Listed here are mean nearest-neighbour distance, minimum optical phonon frequency and density of states near the Fermi level for 7 crystals of space group P6/mmm. They were obtained from calculations with CP2K 2026.2 at the PBE level. Unlike the other columns, the mean atomic mass is obtained from the formula and not computed.

<table>
<tr><th>crystal</th><th>mean nearest-neighbour distance (Å)</th><th>mean atomic mass (u)</th><th>min. optical phonon at Γ (cm⁻¹)</th><th>DOS within 0.2 eV of the Fermi level (states/eV per atom)</th></tr>
<tr><td>Li2Zn</td><td>2.6135</td><td>26.4</td><td>-71</td><td>0.445</td></tr>
<tr><td>LaHg2</td><td>3.1182</td><td>180.0</td><td>36</td><td>0.765</td></tr>
<tr><td>LaIr3Ge2</td><td>2.6643</td><td>143.5</td><td>39</td><td>0.354</td></tr>
<tr><td>LaSi2</td><td>2.6835</td><td>65.0</td><td>80</td><td>0.642</td></tr>
<tr><td>LaFe3Si2</td><td>2.5194</td><td>60.4</td><td>90</td><td>0.958</td></tr>
<tr><td>HfB2</td><td>2.0453</td><td>66.7</td><td>434</td><td>0.097</td></tr>
<tr><td>VB2</td><td>1.9172</td><td>24.2</td><td>467</td><td>0.408</td></tr>
</table>

The minimum optical phonon frequency ranges from -71 cm⁻¹ for Li2Zn to 467 cm⁻¹ for VB2. The mean nearest-neighbour distance and the minimum optical phonon frequency broadly move in opposite directions: a larger mean nearest-neighbour distance usually comes with a lower minimum optical phonon frequency. LaSi2 and Li2Zn do not follow this tendency. LaSi2 has the larger mean nearest-neighbour distance (2.6835 Å against 2.6135 Å), but its minimum optical phonon frequency (80 cm⁻¹) is higher than that of Li2Zn (-71 cm⁻¹). The mean minimum optical phonon frequency is 61 cm⁻¹ over the 4 crystals that contain lanthanum and 277 cm⁻¹ over all other entries.

A negative value in this table stands for an imaginary phonon frequency and means that the structure is unstable in this form.